The table below gives maximum gap near the Fermi level and outward shift of the neighbours for 10 point defects in crystals that contain antimony, calculated with r2SCAN using VASP 6.6.1.

| crystal | crystal structure | defect | max. gap near the Fermi level (eV) | mean outward shift of neighbours (Å) |
|---|---|---|---|---|
| Al2GaSb3 | P3m1 | Al vacancy (site 3 of 4), cell of 35 atoms | 0.2 | -0.3 |
| MnSbSe2I | C2/m | Mn vacancy (next to 4 I and 2 Se), cell of 29 atoms | 0.6 | 0.0 |
| GaSb3Te2Se4 | – | Sb vacancy (site 2 of 3), sheet, cell of 19 atoms | 1.0 | -0.2 |
| InSb | zinc blende | Sb vacancy, cell of 31 atoms | 0.3 | -0.4 |
| InAlSb2 | P-4m2 | Al-on-Sb antisite, cell of 32 atoms | 0.7 | -0.1 |
| Sb4Te3Se3 | – | Sb vacancy (site 2 of 4), sheet, cell of 19 atoms | 0.4 | -0.4 |
| BiSbTe2Se | – | Se-on-Te antisite (site 1 of 4), sheet, cell of 20 atoms | 1.0 | 0.0 |
| AlGaInSb3 | Cm | In vacancy (site 2 of 2), cell of 23 atoms | 0.5 | -0.3 |
| Al4Sb3As | I-42m | Sb-on-As antisite, cell of 32 atoms | 1.4 | 0.1 |
| AlGa4Sb5 | Imm2 | Al-on-Ga antisite (site 2 of 2), cell of 30 atoms | 0.7 | 0.0 |

Across the table, a larger outward shift of the neighbours tends to go with a larger maximum gap near the Fermi level. The Mn vacancy in MnSbSe2I and the Sb vacancy in GaSb3Te2Se4 go against this tendency. The Mn vacancy in MnSbSe2I has the larger outward shift of the neighbours of the two (0.0 Å against -0.2 Å), yet its maximum gap near the Fermi level (0.6 eV) is smaller than that of the Sb vacancy in GaSb3Te2Se4 (1.0 eV).

Compare the Al vacancy in Al2GaSb3 with the Sb vacancy in Sb4Te3Se3 as well: the Al vacancy in Al2GaSb3 has the larger outward shift of the neighbours of the two, -0.3 Å against -0.4 Å, and still its maximum gap near the Fermi level, 0.2 eV, is smaller than the 0.4 eV found for the Sb vacancy in Sb4Te3Se3. Of the crystals listed, the Sb-on-As antisite in Al4Sb3As has the largest maximum gap near the Fermi level (1.4 eV) and the Al vacancy in Al2GaSb3 the smallest (0.2 eV).